The following table gives calculated values of degree of spin polarisation near the Fermi level and density for 9 crystals that contain chromium. The calculations were carried out in VASP 6.6.1 at the PBE level.

```
crystal      structure  degree of spin polarisation (%)  density (g/cm³)
Sr2CrO4         I4/mmm                               98             5.23
Ti2CrNiO6           R3                               72             4.91
LaMnCrGe2        I-4m2                               37             6.89
CrSe         NiAs type                               36             5.78
CrCo3             R-3m                               28             8.70
Ti2CrN3           Immm                               19             5.63
Cr6CoCu          P-6m2                               14             7.78
Ta2NbV2CrC4         Pm                                5             9.52
Ta3CrN4           R-3m                                2            13.07
```

The calculated density reaches its largest value for Ta3CrN4, namely 13.07 g/cm³, and its smallest for Ti2CrNiO6, namely 4.91 g/cm³. A general tendency emerges from the data, in that a lower degree of spin polarisation near the Fermi level is usually found in crystals with a higher density. An exception to the trend appears when LaMnCrGe2 is compared with Ti2CrN3. The density of LaMnCrGe2, 6.89 g/cm³, is higher than that of Ti2CrN3, 5.63 g/cm³, and still its degree of spin polarisation near the Fermi level is higher, 37 % against 19 %.